The values in the table are not measured but calculated: band gaps for 7 crystals of space group P31m, obtained with r2SCAN in VASP. A relaxation with PBEsol preceded these calculations and provided the crystal structures. The mean atomic mass in the table is simply derived from the formula of each crystal.

```
crystal,mean atomic mass (u),band gap (eV)
Al5GaN6,24,4.393
YSc3Ga3In2N9,44,2.293
Al5GaP6,33,2.050
Y5AlN6,46,2.017
Al5GaAs6,55,1.700
Al5GaSb6,78,0.991
TaWCN,98,0.000
```

Of the crystals in the table, Al5GaN6 has the largest band gap, 4.393 eV, and TaWCN the smallest, 0.000 eV. Crystals with a higher mean atomic mass mostly have a smaller band gap. Not every pair follows this. Although YSc3Ga3In2N9 has a higher mean atomic mass than Al5GaP6 (44 u against 33 u), its band gap is larger (2.293 eV against 2.050 eV). Consider Al5GaN6 4.393 eV, Al5GaP6 2.050 eV, Al5GaAs6 1.700 eV, Al5GaSb6 0.991 eV. Here a single element moves down its group, and the band gap becomes smaller at each step.